This table holds calculated lattice parameter a, density, density of states near the Fermi level and formation energy for 13 crystals with the fluorite structure. The method was PBE, run in CP2K 2026.2.

```
crystal,a (Å),density (g/cm³),DOS within 0.2 eV of the Fermi level (states/eV per atom),formation energy (eV/atom)
NiW2,5.766,14.771,1.260,0.7988
IrO2,4.946,12.312,0.465,-0.3881
HfH2,4.716,11.432,0.407,-0.4920
IrSn2,6.478,10.498,0.480,-0.1190
PtSn2,6.590,10.037,0.372,-0.3729
LuH2,5.013,9.334,0.193,-0.6886
NiMo2,5.754,8.737,1.331,0.6880
SnO2,5.200,7.120,0.028,-1.1861
SiGe2,6.230,4.762,0.519,0.4218
FeSi2,5.391,4.749,0.835,-0.1937
NiSi2,5.435,4.710,0.301,-0.3267
TiH2,4.428,3.816,0.586,-0.4906
MgO2,5.006,2.981,1.133,-1.0364
```

Of all the crystals here, NiW2 has the highest formation energy: 0.7988 eV/atom. At the other end sits SnO2, with -1.1861 eV/atom. Crystals with a higher formation energy tend to have a larger lattice parameter a as well. The rule is not strict. NiMo2 is an exception. Its formation energy is higher than that of PtSn2 (0.6880 eV/atom against -0.3729 eV/atom). Yet its lattice parameter a is smaller: 5.754 Å against 6.590 Å. TiH2 and SnO2 also break the pattern. TiH2 has the higher formation energy, at -0.4906 eV/atom against -1.1861 eV/atom. Yet its lattice parameter a is smaller: 4.428 Å against 5.200 Å. The mean formation energy is 0.3867 eV/atom for the 3 crystals that contain nickel, and -0.4546 eV/atom for the rest.